Exercise: comparing formation energies across crystals of space group Ama2

Here are 10 crystals of space group Ama2 together with their formation energies. These values are calculated, not measured: the method is PBEsol, and the program is CP2K. The mean atomic mass needs no calculation of the electronic structure. The formula is enough to give it.

| crystal | formation energy (eV/atom) | mean atomic mass (u) |
|---|---|---|
| TaW3 | 0.0482 | 183.12 |
| W3Mo | 0.1004 | 161.87 |
| NbW3 | 0.0818 | 161.11 |
| TiW3 | 0.0592 | 149.85 |
| ZnAg2SnTe4 | -0.2007 | 113.78 |
| InAgS2 | -0.4107 | 71.70 |
| ZnIn2S4 | -0.6775 | 60.47 |
| Ga4As2PN | -0.2709 | 59.21 |
| Al2PbO4 | -2.4346 | 46.45 |
| Al2SnO4 | -2.4233 | 33.81 |

Reading down the formation energy column, W3Mo has the highest value at 0.1004 eV/atom, and Al2PbO4 has the lowest at -2.4346 eV/atom. Now compare mean atomic mass with formation energy. On the whole, the crystals with a higher mean atomic mass are also the ones whose formation energy is higher. Compare TaW3 and NbW3. TaW3 has the higher mean atomic mass, 183.12 u against 161.11 u. But its formation energy, 0.0482 eV/atom, is lower than the 0.0818 eV/atom of NbW3. The 4 crystals that contain tungsten have a mean formation energy of 0.0724 eV/atom. For the others, the mean is -1.0696 eV/atom.